A table of crystals of four elements with densities of states near the Fermi level

The densities of states near the Fermi level below are computed values. We got them with optB88-vdW in CP2K, for 19 crystals of four elements. Structures first, then these numbers. The structures were relaxed with r2SCAN. The mean atomic mass isn't a calculated result. It follows straight from the formula.

```
crystal	DOS within 0.2 eV of the Fermi level (states/eV per atom)	mean atomic mass (u)
Sr2TiNbO6 (P4/mmm)	0.20	41.2
ScNbCS (R3m)	0.31	45.5
Nb2VCN2 (Amm2)	0.49	46.1
ZrTiNb2N4 (R3m)	0.40	47.6
HfTiNb2N4 (Pmm2)	0.45	58.5
CoNi2PtSi4 (Pm)	0.28	60.5
Ti2WMoSi4 (Pmm2)	0.47	61.0
Nb2WCN2 (Amm2)	0.13	68.3
ZrNbSiGe (Pmmm)	0.58	71.2
TiTa2VSi4 (Pmm2)	0.45	71.6
Ta2Nb2CN3 (I4/mmm)	0.47	75.2
Ta2Nb2CN3 (P3m1)	0.54	75.2
Ti2NiPd3Ge3 (Amm2)	0.94	76.8
ZrHf2NiSi4 (Pm)	0.53	77.4
TaNb3AsP3 (Cm)	0.15	78.4
HfTaMoC3 (P3m1)	0.41	81.9
TaW2MoN4 (P-3m1)	0.43	87.6
Ta2W3C2N3 (Amm2)	0.20	97.9
In2Ag2Au3Sn3 (Pm)	0.39	139.2
```

Sort by the mean atomic mass and look at the density of states near the Fermi level. It jumps around. No clear relation. There are 3 crystals here that contain nickel. On average their density of states near the Fermi level is 0.58 states/eV per atom, against 0.38 states/eV per atom for the remaining ones.